## Crystals of space group R-3m: maximum zone-centre phonon frequency without LO shift, minimum optical phonon frequency and maximum atomic spin moment

The maximum zone-centre phonon frequency without LO shift, minimum optical phonon frequency and maximum atomic spin moment of 6 crystals of space group R-3m were calculated with PBEsol in VASP and are tabulated below.

\begin{tabular}{lrrr}
\hline
crystal & max. phonon at Γ, no LO shift (cm⁻¹) & min. optical phonon at Γ (cm⁻¹) & max. spin moment of an atom (μB) \\
\hline
MgMnO2 & 515 & 153 & 4.4 \\
Mn2TeSe & 162 & 80 & 4.0 \\
NaCrSe2 & 263 & 124 & 3.0 \\
KCrO2 & 537 & 138 & 2.8 \\
MgCoO2 & 550 & 224 & 2.6 \\
MgNiO2 & 534 & 235 & 1.5 \\
\hline
\end{tabular}

A higher minimum optical phonon frequency tends to go with a smaller maximum atomic spin moment. The tendency does not hold for MgMnO2 and NaCrSe2: the minimum optical phonon frequency of MgMnO2 is higher (153 cm⁻¹ against 124 cm⁻¹), while its maximum atomic spin moment is larger (4.4 μB against 3.0 μB).